# Table of volume per atom and density of states near the Fermi level for crystals that contain indium

Calculations with r2SCAN+D3(BJ) in the unnamed code gave the volume per atom and density of states near the Fermi level of 15 crystals that contain indium, which are listed in the table.

\begin{tabular}{lrr}
\hline
crystal & volume per atom (Å³) & DOS within 0.2 eV of the Fermi level (states/eV per atom) \\
\hline
In2CdSnO6 (P-6m2) & 13.622 & 0.084 \\
HfIn2CdO6 (P-6m2) & 13.670 & 0.103 \\
InAuO2 (P4/mmm) & 14.654 & 0.355 \\
V2In (I4/mmm) & 15.574 & 0.629 \\
InCuPd2 (P-6m2) & 15.624 & 0.369 \\
InCuAu2 (P-6m2) & 17.139 & 0.241 \\
Ti2In (P6\_3/mmc) & 18.026 & 1.165 \\
In3Cu2 (C2/m) & 18.928 & 0.335 \\
Sc6In2O (Fm-3m) & 19.704 & 1.087 \\
LiInAuSn (F-43m) & 19.969 & 0.420 \\
Al2In2As3N (Amm2) & 21.451 & 0.094 \\
InS (rock salt) & 22.027 & 0.461 \\
InCuSn2 (P-6m2) & 22.925 & 0.394 \\
In4BiSb3 (I4mm) & 29.337 & 0.285 \\
InBiTe2S (R3m) & 29.691 & 0.174 \\
\hline
\end{tabular}

The density of states near the Fermi level ranged from 0.084 states/eV per atom for In2CdSnO6 to 1.165 states/eV per atom for Ti2In. In this set, the volume per atom did not follow the density of states near the Fermi level in any clear way.